**Density, band gap and volume per atom of crystals that contain phosphorus**

Calculations with optB86b-vdW in VASP gave the density, band gap and volume per atom of 8 crystals that contain phosphorus, which are listed in the table. The column of mean atomic mass was derived from the chemical formula alone and was not calculated.

| crystal | mean atomic mass (u) | density (g/cm³) | band gap (eV) | volume per atom (Å³) |
|---|---|---|---|---|
| Al3In3SbAs3P2 (P31m) | 69 | 4.45 | 0.62 | 25.910 |
| ReMoP2I2 (Pmc2_1) | 100 | 7.54 | 0.00 | 21.950 |
| InBPN (P-6m2) | 43 | 4.11 | 0.47 | 17.247 |
| Ga2PN (P-6m2) | 46 | 4.45 | 0.00 | 17.195 |
| BP (P-6m2) | 21 | 2.17 | 0.66 | 15.999 |
| GaBPN (P-6m2) | 31 | 3.31 | 0.88 | 15.732 |
| AlBPN (P-6m2) | 21 | 2.22 | 0.83 | 15.481 |
| TaWMoP3 (P3m1) | 92 | 10.29 | 0.00 | 14.893 |

The series AlBPN 0.83 eV, GaBPN 0.88 eV, InBPN 0.47 eV differed in only one element, taken from successive rows of one group, yet its band gap followed no single direction. In most pairs of crystals, the one with the larger band gap had the lower density. GaBPN and BP did not fit this. The band gap of GaBPN was larger (0.88 eV against 0.66 eV), but its density, 3.31 g/cm³, was higher than the 2.17 g/cm³ of BP. Averaged over the 4 crystals that contain boron, the band gap was 0.71 eV. For the remaining crystals the mean was 0.15 eV. Whether every crystal in this data set can be made was not shown by these calculations. Some are known only on paper.